This section reports the minimum direct gaps of 14 crystals of three elements. The values were computed at the LDA (VWN) level using FLEUR. Structural relaxation preceded these calculations and was done with PBE+D3(BJ). The mean atomic mass is determined by the formula and does not depend on the calculations.

```
crystal	structure	minimum direct gap (eV)	mean atomic mass (u)
BiTeI	P3m1	1.056	154
CdHgI4	P-4m2	1.243	137
In4Se3S	P3m1	0.216	91
Mo2Se3S	P3m1	1.215	77
CdHgCl4	P-4m2	1.640	76
WMoS4	Pm	1.559	68
Be2SbI	P3m1	0.189	67
Ga2SeS	P-6m2	0.860	63
Mo2SeS3	C2/m	1.363	61
Be2AsI	P3m1	1.906	55
MgCdCl4	C2/m	3.776	46
Be2PI	P3m1	2.702	44
CaClF	P3m1	4.782	32
AlPS4	I222	2.384	31
```

The minimum direct gap and the mean atomic mass tend to move in opposite directions. CdHgI4 and Be2SbI run against this tendency. CdHgI4 has the larger minimum direct gap (1.243 eV against 0.189 eV), yet its mean atomic mass is higher (137 u against 67 u).